For 13 films that contain oxygen, the mean nearest-neighbour distance, electron affinity, minimum direct gap and ionisation energy listed in the table are results of calculations carried out with Quantum ESPRESSO at the PBEsol level.

| crystal | crystal structure | film | mean nearest-neighbour distance (Å) | electron affinity (eV) | minimum direct gap (eV) | ionisation energy (eV) |
|---|---|---|---|---|---|---|
| TaNbO5(100) | Pmn2_1 | 3.8 Å | 1.84 | 4.0 | 2.912 | 6.79 |
| Sr2PdO3(001) | – | 13 Å, Sr at the surface | 2.17 | 2.6 | 0.454 | 2.86 |
| SiO2(010) | Pna2_1 | 10.6 Å | 1.60 | 4.3 | 3.776 | 8.01 |
| MgO2(11-20) | R-3m | 4.8 Å | 1.65 | 2.2 | 2.083 | 4.21 |
| Sc2O3(0001) | – | 7 Å, O at the surface | 2.02 | 3.5 | 4.996 | 8.38 |
| LiAlO2(001) | P4_12_12 | 6.3 Å | 1.74 | 2.5 | 3.853 | 6.37 |
| AgBiO2(010) | C2/m | 3.5 Å | 2.03 | 3.0 | 2.010 | 4.98 |
| Ca2SnO4(010) | Pbam | 9.7 Å | 2.12 | 2.5 | 2.782 | 5.21 |
| ZrTiO4(010) | P2_1/m | 5.4 Å | 1.86 | 3.9 | 3.466 | 7.36 |
| HfO2(001) | – | 8 Å, Hf at the surface | 1.99 | 2.0 | 3.247 | 5.22 |
| Nb2O5(100) | Pmmn | 9.5 Å | 1.86 | 4.3 | 2.060 | 6.32 |
| Mg2Cd3O5(001) | – | 12 Å, Mg at the surface | 2.20 | 4.4 | 1.402 | 4.94 |
| MgTiO3(0001) | R-3 | 13.9 Å | 1.89 | 2.4 | 3.578 | 5.94 |

On the whole, the ionisation energy and the minimum direct gap rise together: where the ionisation energy is higher, the minimum direct gap is usually larger too. A counterexample is provided by TaNbO5(100), whose ionisation energy is higher than that of MgTiO3(0001) (6.79 eV against 5.94 eV) while its minimum direct gap is smaller (2.912 eV against 3.578 eV). At one end of the range of minimum direct gaps stands Sc2O3(0001) with 4.996 eV, at the other Sr2PdO3(001) with 0.454 eV.